The following 13 point defects in crystals that contain niobium are shown with defect formation energy and density of states near the Fermi level. The calculations used r2SCAN and were run in the unnamed plane-wave code.

```json
[
  {"crystal": "Nb15In", "crystal structure": "Pm-3m", "defect": "N interstitial, cell of 33 atoms", "defect formation energy (eV)": -2.312, "DOS within 0.4 eV of the Fermi level (states/eV per atom)": 1.0},
  {"crystal": "Nb7Ru", "crystal structure": "I4/mmm", "defect": "Nb vacancy (site 1 of 3), cell of 31 atoms", "defect formation energy (eV)": 2.378, "DOS within 0.4 eV of the Fermi level (states/eV per atom)": 0.9},
  {"crystal": "TiNbSiGe", "crystal structure": "Cm", "defect": "Ti vacancy, cell of 31 atoms", "defect formation energy (eV)": 2.178, "DOS within 0.4 eV of the Fermi level (states/eV per atom)": 0.5},
  {"crystal": "TaNb7As2P6", "crystal structure": "Cm", "defect": "Nb vacancy (site 2 of 7), cell of 31 atoms", "defect formation energy (eV)": 4.440, "DOS within 0.4 eV of the Fermi level (states/eV per atom)": 0.4},
  {"crystal": "Ta4Nb4CN3", "crystal structure": "P3m1", "defect": "C-on-N antisite (site 3 of 3), cell of 48 atoms", "defect formation energy (eV)": 0.514, "DOS within 0.4 eV of the Fermi level (states/eV per atom)": 0.4},
  {"crystal": "NbB2", "crystal structure": "P6/mmm", "defect": "N interstitial, cell of 25 atoms", "defect formation energy (eV)": 4.467, "DOS within 0.4 eV of the Fermi level (states/eV per atom)": 0.3},
  {"crystal": "HfNbCN", "crystal structure": "R3m", "defect": "Hf-on-Nb antisite, cell of 28 atoms", "defect formation energy (eV)": -1.302, "DOS within 0.4 eV of the Fermi level (states/eV per atom)": 0.3},
  {"crystal": "NbSi2", "crystal structure": "P6_422", "defect": "N interstitial, cell of 28 atoms", "defect formation energy (eV)": 1.537, "DOS within 0.4 eV of the Fermi level (states/eV per atom)": 0.3},
  {"crystal": "Nb2AsP", "crystal structure": "Imm2", "defect": "P-on-As antisite, +2% biaxial strain in the (001) plane, cell of 36 atoms", "defect formation energy (eV)": -0.478, "DOS within 0.4 eV of the Fermi level (states/eV per atom)": 0.3},
  {"crystal": "TaNbP2", "crystal structure": "Imm2", "defect": "Nb-on-Ta antisite, cell of 32 atoms", "defect formation energy (eV)": -0.159, "DOS within 0.4 eV of the Fermi level (states/eV per atom)": 0.2},
  {"crystal": "HfTa2NbC4", "crystal structure": "C2/m", "defect": "Ta vacancy, cell of 31 atoms", "defect formation energy (eV)": 4.861, "DOS within 0.4 eV of the Fermi level (states/eV per atom)": 0.2},
  {"crystal": "NbAlCo2", "crystal structure": "Heusler", "defect": "H interstitial, cell of 33 atoms", "defect formation energy (eV)": 0.388, "DOS within 0.4 eV of the Fermi level (states/eV per atom)": 0.2},
  {"crystal": "NbN", "crystal structure": "WC type", "defect": "Nb vacancy, −0.8% biaxial strain in the (0001) plane, cell of 35 atoms", "defect formation energy (eV)": 1.117, "DOS within 0.4 eV of the Fermi level (states/eV per atom)": 0.2}
]
```

At 4.861 eV, the defect formation energy of the Ta vacancy in HfTa2NbC4 is the highest here. The defect formation energy of the N interstitial in Nb15In, -2.312 eV, is the lowest. Sorting these crystals by defect formation energy gives no clear order in density of states near the Fermi level.